## A table of volume per atom and density for crystals that contain indium

The table below collects the volume per atom and density for 11 crystals that contain indium, computed with PBEsol in the unnamed plane-wave code. Mean atomic mass is different: there is no calculation behind it, just the chemical formula.

```
crystal             volume per atom (Å³)  density (g/cm³)  mean atomic mass (u)
In3Bi (ReO3 type)                   55.4             4.14                   138
InCl3 (ReO3 type)                   31.8             2.89                    55
GaIn (zinc blende)                  29.4             5.22                    92
In8SbAs7 (F-43m)                    29.0             5.61                    98
In2Sb (P6_3/mmc)                    26.2             7.41                   117
InP (I4/mmm)                        23.3             5.20                    73
Ga3InC (Pm-3m)                      16.8             6.65                    67
InRh (CsCl type)                    16.2            11.14                   109
InPd3 (Cu3Au type)                  15.6            11.52                   109
Nb2InC (P6_3/mmc)                   15.5             8.38                    78
In2Ge2O7 (C2/m)                     13.0             5.65                    44
```

There's a trend here: go to a higher density and the volume per atom tends to be smaller. Not every pair fits. With 11.14 g/cm³, InRh has a higher density than In2Ge2O7 (5.65 g/cm³), and still its volume per atom of 16.2 Å³ is larger than that of In2Ge2O7, 13.0 Å³. Because density is mean atomic mass over volume per atom, a larger volume can be beaten by heavier atoms. That is what happens for InRh: its mean atomic mass is 109 u, against 44 u for In2Ge2O7, so it is the denser of the two. Of all the crystals here, InPd3 gives the highest density, 11.52 g/cm³, and InCl3 the lowest density, 2.89 g/cm³.